**Crystals of space group R3m: bulk modulus and density**

The table lists 13 crystals of space group R3m with their bulk modulus and density. All values were calculated with PET-OMat-S in UPET.

| crystal | bulk modulus (GPa) | density (g/cm³) |
|---|---|---|
| Ta3VWC5 | 319.16 | 13.03 |
| InAlSb2 | 43.40 | 4.81 |
| Mg2Zn2CdS5 | 58.35 | 3.33 |
| Y2Ni2BiSb | 83.03 | 7.86 |
| CoNiPdRuSi8 | 146.95 | 5.31 |
| Mn2NiAuPb2 | 73.75 | 10.45 |
| LuYZn17 | 78.62 | 7.52 |
| Ni2Cu4Pt | 174.61 | 11.00 |
| InBSbP | 68.04 | 5.18 |
| CdSiAs2 | 50.52 | 4.68 |
| Ca4Si5Ge3 | 54.31 | 3.08 |
| CoCuAg2 | 116.50 | 9.53 |
| MgZn3CdS5 | 60.98 | 3.74 |

- The largest value of the bulk modulus is 319.16 GPa, for Ta3VWC5. The smallest is 43.40 GPa, for InAlSb2.
- Crystals with a higher bulk modulus mostly have a higher density as well. This is a tendency, and exceptions occur.
- Against the trend, the density of CoNiPdRuSi8 is lower than that of Mn2NiAuPb2, at 5.31 g/cm³ against 10.45 g/cm³. This holds although the bulk modulus of CoNiPdRuSi8 is higher, at 146.95 GPa against 73.75 GPa.